## Table of defect formation energy, maximum shift of a host atom and outward shift of the neighbours for point defects in crystals that contain aluminium

Using MACE with MACE-MPA-0, I obtained defect formation energy, maximum shift of a host atom and outward shift of the neighbours for 16 point defects in crystals that contain aluminium. These are listed in the table.

| crystal | crystal structure | defect | defect formation energy (eV) | max. shift of a host atom (Å) | mean outward shift of neighbours (Å) |
|---|---|---|---|---|---|
| AlIn2N3 | P3m1 | Al vacancy, cell of 23 atoms | 7.771 | 0.457 | 0.35 |
| Ca4Al6O13 | I-43m | Ca vacancy, cell of 45 atoms | 7.288 | 0.564 | 0.26 |
| YScAlN3 | Pm | Al vacancy (6-fold site), cell of 23 atoms | 6.751 | 0.313 | 0.15 |
| Al3InAs4 | Amm2 | In-on-As antisite (next to 4 Al), cell of 32 atoms | 2.190 | 0.149 | 0.14 |
| Al8Sb3As2P3 | P3m1 | Al-on-P antisite (site 3 of 3), cell of 48 atoms | 2.568 | 0.163 | 0.14 |
| Al4Co3Ir | P4/mmm | Al-on-Co antisite (site 3 of 3), cell of 32 atoms | 1.794 | 0.118 | 0.12 |
| Zn2AlGa3O8 | R-3m | Zn vacancy, cell of 27 atoms | 6.068 | 0.116 | 0.10 |
| AlIn5N6 | P3m1 | N vacancy (site 1 of 6), cell of 35 atoms | 2.814 | 0.486 | 0.07 |
| HfTaAlC | P-3m1 | C vacancy (next to 6 Hf), cell of 31 atoms | 2.747 | 0.027 | 0.03 |
| AlIn2Sb2As | P3m1 | In-on-Sb antisite (next to 3 Al and 1 In), cell of 24 atoms | 1.175 | 0.113 | -0.03 |
| Al2GaN3 | P3m1 | Al-on-Ga antisite (site 1 of 2), cell of 48 atoms | -1.876 | 0.062 | -0.05 |
| AlGa4In3N8 | Pm | Al-on-Ga antisite (site 2 of 4), cell of 32 atoms | -1.649 | 0.060 | -0.05 |
| ZrTiAl2Sb2 | F222 | Ti-on-Sb antisite, cell of 36 atoms | 0.164 | 0.345 | -0.06 |
| GaAlP2 | R3m | Ga vacancy, cell of 27 atoms | 2.798 | 0.127 | -0.12 |
| AlBSb2 | R3m | Al vacancy, cell of 27 atoms | 0.259 | 0.458 | -0.30 |
| AlIn2As3 | I-4m2 | As vacancy (next to 4 In), cell of 29 atoms | 1.831 | 0.519 | -0.51 |

As a rule, the defect formation energy is higher where the outward shift of the neighbours is larger, though not in every case. This does not hold for the Al-on-Co antisite in Al4Co3Ir and the Ga vacancy in GaAlP2. Although the Al-on-Co antisite in Al4Co3Ir has the larger outward shift of the neighbours (0.12 Å against -0.12 Å), its defect formation energy of 1.794 eV is lower than that of the Ga vacancy in GaAlP2, 2.798 eV.